**The elastic constant C44, minimum direct gap, static permittivity and elastic constant C11 of crystals of space group P-43m**

The elastic constant C44, minimum direct gap, static permittivity and elastic constant C11 of 17 crystals of space group P-43m are given in the table below. None of these values is measured: each was calculated with PBEsol in VASP.

| crystal | C44 (GPa) | minimum direct gap (eV) | static relative permittivity | C11 (GPa) |
|---|---|---|---|---|
| Na3LiI4 | 3 | 3.79 | 4.5 | 13.5 |
| Na3LiBr4 | 4 | 4.21 | 4.2 | 17.6 |
| Cs4SeS4 | 6 | 1.59 | 13.1 | 26.1 |
| Rb4TiSe4 | 6 | 2.25 | 7.7 | 30.6 |
| Cs4SnS4 | 6 | 2.32 | 8.9 | 26.9 |
| K4TiSe4 | 7 | 2.21 | 7.9 | 35.8 |
| K4SnS4 | 8 | 1.96 | 9.1 | 34.6 |
| TaCu3S4 | 20 | 2.32 | 6.6 | 105.1 |
| NbCu3S4 | 20 | 2.10 | 7.0 | 105.8 |
| Mg4TeSe3 | 21 | 2.02 | 7.5 | 55.3 |
| NbCu3Te4 | 23 | 1.37 | 11.1 | 70.3 |
| TaCu3Te4 | 23 | 1.57 | 10.4 | 68.8 |
| MgBe3Te4 | 32 | 1.98 | 8.8 | 78.8 |
| Al3InAs4 | 46 | 1.30 | 12.8 | 99.8 |
| Al3InP4 | 54 | 1.64 | 11.3 | 118.7 |
| SiSn3C4 | 135 | 1.71 | 13.2 | 243.7 |
| B4PN3 | 308 | 1.52 | 8.4 | 578.1 |

Of the crystals in the table, SiSn3C4 has the highest static permittivity (13.2) and Na3LiBr4 has the lowest static permittivity (4.2). In most cases a higher static permittivity goes with a smaller minimum direct gap.

One exception concerns Cs4SnS4 and Mg4TeSe3. The static permittivity is higher for Cs4SnS4 (8.9) than for Mg4TeSe3 (7.5), while the minimum direct gap of Cs4SnS4, at 2.32 eV, is larger than that of Mg4TeSe3, at 2.02 eV. Another case that does not fit is SiSn3C4 against NbCu3Te4. Although SiSn3C4 has the higher static permittivity, at 13.2 rather than 11.1, its minimum direct gap of 1.71 eV is larger than the 1.37 eV calculated for NbCu3Te4.